Below are 11 films with (100) faces that contain phosphorus with their mean nearest-neighbour distance, electron affinity and ionisation energy. All values come from PBE calculations run in VASP.

| crystal | crystal structure | film | mean nearest-neighbour distance (Å) | electron affinity (eV) | ionisation energy (eV) |
|---|---|---|---|---|---|
| AlGa4P5(100) | Imm2 | 3.9 Å | 2.303 | 3.7 | 5.7 |
| GaInP2(100) | Pmn2_1 | 4.0 Å | 2.364 | 3.7 | 5.7 |
| Al5As4P(100) | Imm2 | 4.0 Å | 2.377 | 3.7 | 5.7 |
| Al4GaAs2P3(100) | Imm2 | 5.9 Å | 2.382 | 5.0 | 5.5 |
| Al10Ga5As9P6(100) | – | 10 Å, P at the surface | 2.417 | 4.5 | 5.3 |
| Ga2In3As2P3(100) | Imm2 | 8.3 Å | 2.490 | 4.0 | 5.0 |
| In3AsP2(100) | I-4m2 | 4.3 Å | 2.533 | 3.6 | 5.2 |
| In5AsP4(100) | I-4m2 | 6.4 Å | 2.577 | 4.5 | 5.1 |
| In5SbAs2P2(100) | Imm2 | 4.4 Å | 2.590 | 3.6 | 5.2 |
| In3SbAsP(100) | Imm2 | 8.9 Å | 2.651 | 4.1 | 4.7 |
| In3BiP2(100) | – | 7 Å, P at the surface | 2.710 | 4.3 | 4.4 |

There is a general tendency for the ionisation energy to be lower in crystals where the mean nearest-neighbour distance is larger. Compare In5SbAs2P2(100) and Ga2In3As2P3(100): the mean nearest-neighbour distance of In5SbAs2P2(100) is larger (2.590 Å against 2.490 Å), while its ionisation energy of 5.2 eV is higher than the 5.0 eV of Ga2In3As2P3(100). The mean nearest-neighbour distance is largest for In3BiP2(100) and smallest for AlGa4P5(100), with values of 2.710 Å and 2.303 Å.